The table lists Young's modulus, longitudinal speed of sound and formation energy for 10 crystals that contain germanium, calculated with PBEsol in VASP 6.6.1.

```
crystal              Young's modulus (GPa)  longitudinal speed of sound (km/s)  formation energy (eV/atom)
Hf2GeSnO8 (Cmm2)                       271                               6.642                       -2.65
TiGe2SnO8 (Cmmm)                       291                               7.944                       -2.08
SiGe2SnO8 (Imm2)                       313                               8.111                       -1.98
ZrSi3Ge2N8 (C2)                        229                               8.065                       -0.80
LiGeBS4 (I-4)                           58                               5.171                       -0.64
W2Si3Ge (P4mm)                         433                               6.656                       -0.33
Li4Al4SiGe3 (P-43m)                    121                               6.568                       -0.28
WSiGe (P4/nmm)                         401                               6.254                       -0.23
Cd2GeSnAsP3 (P1)                        81                               4.641                       -0.08
Si2Ge3Sn (I-4m2)                       113                               5.337                        0.06
```

Where the formation energy is higher, the longitudinal speed of sound is usually lower. Counterexample: ZrSi3Ge2N8, formation energy -0.80 eV/atom, longitudinal speed of sound 8.065 km/s, against Hf2GeSnO8, formation energy -2.65 eV/atom, longitudinal speed of sound 6.642 km/s. The formation energy is higher for ZrSi3Ge2N8, the longitudinal speed of sound higher. 3 entries contain oxygen. Their formation energy averages -2.24 eV/atom, compared with -0.33 eV/atom for the others.